Here we compare 11 elemental crystals. We calculate their product of resistivity and mean free path and Drude plasma energy with PBEsol, using FLEUR. The calculations start from crystal structures that PBE has already relaxed.

```
crystal  structure  resistivity × mean free path (×10⁻¹⁶ Ω m²)  Drude plasma energy (eV)
Ba             fcc                                       25.64                     2.420
Ca             fcc                                       11.78                     4.284
Ti             hcp                                       11.75                     3.802
W              bcc                                        8.36                     7.487
Tc             hcp                                        4.92                     8.067
Pd             fcc                                        4.28                     7.082
Nb             bcc                                        3.96                     9.093
Ir             fcc                                        3.75                    10.396
Pt             fcc                                        3.56                     8.523
V              bcc                                        3.50                     8.070
Rh             fcc                                        3.30                     9.844
```

Of all entries, Ir shows the highest Drude plasma energy (10.396 eV), while Ba shows the lowest Drude plasma energy (2.420 eV). Crystals with a larger product of resistivity and mean free path mostly have a lower Drude plasma energy. Nb and V break the tendency. The product of resistivity and mean free path is larger for Nb (3.96 ×10⁻¹⁶ Ω m², against 3.50 ×10⁻¹⁶ Ω m²), while the Drude plasma energy is higher for Nb (9.093 eV, against 8.070 eV).